Computed elastic constant C44 and Debye temperature for crystals of space group P4/mmm that contain oxygen

The table below lists the elastic constant C44 and Debye temperature of 7 crystals of space group P4/mmm that contain oxygen, calculated with MACE-MPA-0 in MACE. Mean atomic masses were taken from the formulas, not from the calculations.

| crystal | mean atomic mass (u) | C44 (GPa) | elastic Debye temperature (K) |
|---|---|---|---|
| Ba2NbAsO6 | 53.8 | 59.2 | 434.5 |
| Ba2NbBiO6 | 67.3 | 30.9 | 353.0 |
| Ba2NbSbO6 | 58.5 | 44.0 | 395.2 |
| MgCdO2 | 42.2 | 69.5 | 479.2 |
| TaAlPb2O6 | 71.8 | 105.3 | 453.8 |
| Ba2NbRuO6 | 56.5 | 76.7 | 448.6 |
| Ba2Zr3PbO9 | 60.0 | 67.3 | 466.7 |

The Debye temperature ranges from 353.0 K for Ba2NbBiO6 up to 479.2 K for MgCdO2. There is a clear tendency in the table. Crystals whose Debye temperature is higher usually have an elastic constant C44 that is higher. An exception is MgCdO2: its Debye temperature is higher than that of TaAlPb2O6 (479.2 K against 453.8 K), yet its elastic constant C44 is lower (69.5 GPa against 105.3 GPa). The 4 crystals that contain niobium have a mean Debye temperature of 407.8 K, the others one of 466.6 K. A series in which one element moves down its group shows the Debye temperature decreasing at every step: Ba2NbAsO6 434.5 K, Ba2NbSbO6 395.2 K, Ba2NbBiO6 353.0 K.